**On the shear modulus, elastic constant C13 and volume per atom of crystals that contain gold**

The table lists the shear modulus, elastic constant C13 and volume per atom of 10 crystals that contain gold, calculated with SevenNet-0 in SevenNet.

```
crystal,shear modulus (GPa),C13 (GPa),volume per atom (Å³)
Gd2AuSb4 (P-4m2),13.2,54.5,27.2
FeAuSe2 (R3m),10.3,28.4,23.5
Gd2GaAu2P (P-6m2),19.9,76.2,21.5
CuAuSn2 (P-3m1),14.6,60.3,21.3
Cu2AuSn3 (P6_3/mmc),16.0,61.5,20.7
NaAuC2N2 (R-3),8.3,22.0,18.6
TiAu8 (I4/mmm),10.6,134.8,17.8
Ni5Au3 (I4/mmm),32.2,181.8,13.7
GaAuSn2O6 (R3),28.3,86.9,12.5
AlAuO2 (R-3m),57.3,126.7,11.5
```

In most cases, where the volume per atom is larger, the elastic constant C13 is lower. The tendency does not hold for Gd2GaAu2P and NaAuC2N2. Although Gd2GaAu2P has a larger volume per atom (21.5 Å³, compared with 18.6 Å³), its elastic constant C13 is higher: 76.2 GPa against 22.0 GPa. Not all of the crystals considered here are known to be obtainable, since calculations of this kind cannot decide the question, and some exist only on paper.